### Computed outward shift of the neighbours, defect formation energy and maximum shift of a host atom of point defects in crystals that contain iron

For 6 point defects in crystals that contain iron, outward shift of the neighbours, defect formation energy and maximum shift of a host atom were calculated with PET-OMat-S in UPET 0.3.1. The table sums up what came out.

<table>
<tr><th>crystal</th><th>crystal structure</th><th>defect</th><th>mean outward shift of neighbours (Å)</th><th>defect formation energy (eV)</th><th>max. shift of a host atom (Å)</th></tr>
<tr><td>CaFe2As2</td><td>I4/mmm</td><td>As vacancy, cell of 24 atoms</td><td>−0.27</td><td>2.76</td><td>0.3</td></tr>
<tr><td>BaFe2As2</td><td>I4/mmm</td><td>Ba vacancy, cell of 24 atoms</td><td>−0.02</td><td>2.34</td><td>0.1</td></tr>
<tr><td>FeCoNiPt</td><td>P4/mmm</td><td>Co vacancy, cell of 31 atoms</td><td>−0.02</td><td>1.80</td><td>0.1</td></tr>
<tr><td>CrAlFe2</td><td>Heusler</td><td>Cr-on-Fe antisite, cell of 32 atoms</td><td>0.00</td><td>0.21</td><td>0.0</td></tr>
<tr><td>Fe4Co</td><td>I4/m</td><td>Fe-on-Co antisite, cell of 25 atoms</td><td>0.00</td><td>0.17</td><td>0.0</td></tr>
<tr><td>Ga4FeAgSe8</td><td>C2</td><td>Se vacancy (site 2 of 4), cell of 27 atoms</td><td>0.61</td><td>1.86</td><td>0.7</td></tr>
</table>

Sorting by defect formation energy mostly sorts by maximum shift of a host atom as well: crystals with a higher defect formation energy generally show a larger maximum shift of a host atom. The As vacancy in CaFe2As2 goes against this: its defect formation energy is higher than that of the Se vacancy in Ga4FeAgSe8 (2.76 eV against 1.86 eV), yet its maximum shift of a host atom is smaller (0.3 Å against 0.7 Å).

Quick note on the defects: they are neutral, and the energies assume exchange of atoms with the pure elements.